Computed maximum atomic spin moment, defect formation energy and outward shift of the neighbours of selected point defects in crystals that contain sulfur

Each row of the table is one of 20 point defects in crystals that contain sulfur. The columns give the maximum atomic spin moment, defect formation energy and outward shift of the neighbours. All entries were obtained with rev-vdW-DF2 in VASP.

| crystal | crystal structure | defect | max. spin moment of an atom (μB) | defect formation energy (eV) | mean outward shift of neighbours (Å) |
|---|---|---|---|---|---|
| W2Se3S | P-3m1 | W-on-Se antisite (site 1 of 3), cell of 36 atoms | 1.129 | 5.783 | -0.1 |
| W2SeS3 | P3m1 | W-on-Se antisite, cell of 24 atoms | 1.235 | 5.693 | -0.1 |
| WMoSeS3 | R3m | W-on-Se antisite, cell of 24 atoms | 1.195 | 5.595 | -0.1 |
| MoSnS4 | P-6m2 | Mo vacancy, +2.4% biaxial strain in the (0001) plane, cell of 23 atoms | 0.244 | 5.390 | 0.2 |
| W3MoS8 | Pmm2 | Mo-on-S antisite (site 3 of 4), cell of 24 atoms | 1.648 | 5.345 | 0.0 |
| VMoSe2S2 | P-6m2 | Se-on-Mo antisite, cell of 24 atoms | 0.552 | 5.117 | 0.1 |
| Mo2TeSeS2 | P3m1 | Mo-on-Se antisite, cell of 24 atoms | 1.559 | 4.940 | -0.1 |
| VMoS4 | P-6m2 | V vacancy, cell of 23 atoms | 0.200 | 4.739 | 0.1 |
| Al4Se3S | Cm | Al-on-S antisite, cell of 32 atoms | 0.059 | 4.580 | 0.4 |
| MoTeS | P-3m1 | Mo-on-Te antisite, +3% biaxial strain in the (0001) plane, cell of 24 atoms | 1.307 | 4.197 | -0.1 |
| Mo2TeS3 | P3m1 | Mo-on-Te antisite, cell of 24 atoms | 1.304 | 3.506 | -0.1 |
| WMoTeS3 | P3m1 | Mo-on-Te antisite, cell of 24 atoms | 1.297 | 3.358 | -0.1 |
| MoS2 | R3m | Mo-on-S antisite (site 2 of 2), −1% biaxial strain in the (0001) plane, cell of 36 atoms | 1.472 | 3.174 | 0.0 |
| Mo4Te6SeS | P3m1 | Mo vacancy (site 2 of 4), cell of 35 atoms | 0.009 | 3.164 | -0.1 |
| BiSI | Pnma | Bi vacancy, cell of 23 atoms | 0.163 | 3.131 | -1.0 |
| NiPS3 | C2/m | S-on-Ni antisite, cell of 30 atoms | 1.068 | 2.727 | 0.2 |
| SnPb4Te2S3 | R3m | Pb vacancy (site 2 of 4), cell of 29 atoms | 0.000 | 2.008 | 0.0 |
| MnPS3 | C2/m | S-on-P antisite, cell of 30 atoms | 4.128 | 1.964 | 0.1 |
| SbSI | Pnma | Sb-on-S antisite, cell of 24 atoms | 0.133 | 1.782 | 0.1 |
| MnNiP2S6 | C2 | Mn-on-P antisite, cell of 30 atoms | 3.925 | -0.258 | 0.0 |

The S-on-P antisite in MnPS3 has the largest maximum atomic spin moment of the table, 4.128 μB. The Pb vacancy in SnPb4Te2S3 has the smallest, 0.000 μB. In this table, the maximum atomic spin moment does not follow the outward shift of the neighbours in any clear way. Taken together, the 3 crystals that contain phosphorus average 3.040 μB in maximum atomic spin moment. The remaining crystals average 0.794 μB.

The defects are neutral. Their energies refer to atoms exchanged with the pure elements.